For 14 films with (110) faces, the table gives the electron affinity, ionisation energy and minimum direct gap. These are calculated values, obtained with PBE+D3(BJ) in GPAW. Structures were relaxed with PBE first, and the properties were then calculated on those fixed structures with a different method.

```
crystal	crystal structure	film	electron affinity (eV)	ionisation energy (eV)	minimum direct gap (eV)
LiZnP(110)	half-Heusler	18.3 Å	2.9	4.116	1.360
SiC(110)	zinc blende	7.7 Å, H-capped	3.0	5.113	2.184
ZnTe(110)	zinc blende	10.9 Å	3.6	5.205	1.611
InCuSe2(110)	I-42d	6.2 Å	4.1	4.962	0.955
In2AsP(110)	I-42d	8.6 Å	4.1	5.077	0.993
CdS(110)	zinc blende	6.3 Å	4.2	5.905	1.726
SiS2(110)	I-42d	12.0 Å	4.3	6.772	2.499
InP(110)	zinc blende	6.3 Å	4.5	5.228	1.135
BAs(110)	zinc blende	20.4 Å	4.6	4.929	1.551
InN(110)	zinc blende	10.7 Å	4.8	5.192	0.454
SiO2(110)	C222_1	13.2 Å	4.9	6.501	1.622
HgSe(110)	zinc blende	11.1 Å	5.0	5.330	0.360
SnSe2(110)	I-42d	22.3 Å	5.1	6.119	1.067
SnO2(110)	rutile	10.2 Å	6.5	7.110	0.649
```

Looking down the table, you will see that a larger electron affinity mostly comes with a higher ionisation energy, although not in every case. There are exceptions, ZnTe(110) among them. Its ionisation energy (5.205 eV) is higher than that of BAs(110) (4.929 eV), while its electron affinity (3.6 eV) is smaller than that of BAs(110) (4.6 eV). A further case is CdS(110) compared with InN(110): CdS(110) has a higher ionisation energy, 5.905 eV against 5.192 eV, but an electron affinity that is smaller, 4.2 eV against 4.8 eV. At 6.5 eV, SnO2(110) tops the table in electron affinity, while LiZnP(110) sits at the bottom with 2.9 eV. With an ionisation energy of 5.113 eV, SiC(110) is close to InN(110) at 5.192 eV. Their electron affinities are not close, though, at 3.0 eV and 4.8 eV.